## Table of calculated gap between filled and empty levels and distance to the site's neighbours for manganese-doped crystals that contain oxygen

The table lists the calculated gap between filled and empty levels and distance to the site's neighbours of 16 manganese-doped crystals that contain oxygen. All values were obtained with r2SCAN in the unnamed code.

| crystal | crystal structure | defect | gap between filled and empty levels (eV) | mean distance to neighbours (Å) |
|---|---|---|---|---|
| MgGeO3 | R-3 | Mn-doped, cell of 40 atoms | 2.353 | 2.16 |
| ZnSb2O4 | P4_2/mbc | Mn-doped, cell of 28 atoms | 0.997 | 2.15 |
| NiO | R-3m | Mn-doped, cell of 28 atoms | 1.550 | 2.14 |
| In2Si2O7 | C2/m | Mn-doped, cell of 33 atoms | 1.256 | 2.06 |
| MgZn4CdO6 | Cm | Mn-doped, cell of 24 atoms | 0.201 | 2.06 |
| MgZn3O4 | Cm | Mn-doped, cell of 48 atoms | 0.742 | 2.04 |
| ZnO | zinc blende | Mn-doped, cell of 54 atoms | 0.202 | 2.03 |
| Li4Co3OF8 | Cm | Mn-doped, cell of 48 atoms | 0.074 | 2.03 |
| SnO2 | Pa-3 | Mn-doped, cell of 48 atoms | 1.806 | 1.95 |
| Ba2LaRuO6 | P-1 | Mn-doped, cell of 40 atoms | 0.000 | 1.94 |
| Li6BrClO2 | P4/mmm | Mn-doped, cell of 30 atoms | 0.991 | 1.92 |
| ThTi2O6 | C2/c | Mn-doped, cell of 36 atoms | 2.905 | 1.90 |
| WO3 | P6/mmm | Mn-doped, cell of 24 atoms | 0.000 | 1.87 |
| Si2N2O | Cmc2_1 | Mn-doped, cell of 40 atoms | 0.941 | 1.82 |
| GeO2 | P3_121 | Mn-doped, cell of 27 atoms | 1.335 | 1.76 |
| ScVO4 | I4_1/a | Mn-doped, cell of 24 atoms | 1.627 | 1.70 |

For the crystals in the table, the distance to the site's neighbours gives no clear indication of the gap between filled and empty levels. When the crystals are divided according to whether they contain magnesium, the mean distance to the site's neighbours is 2.09 Å for the 3 that do and 1.94 Å for those that do not.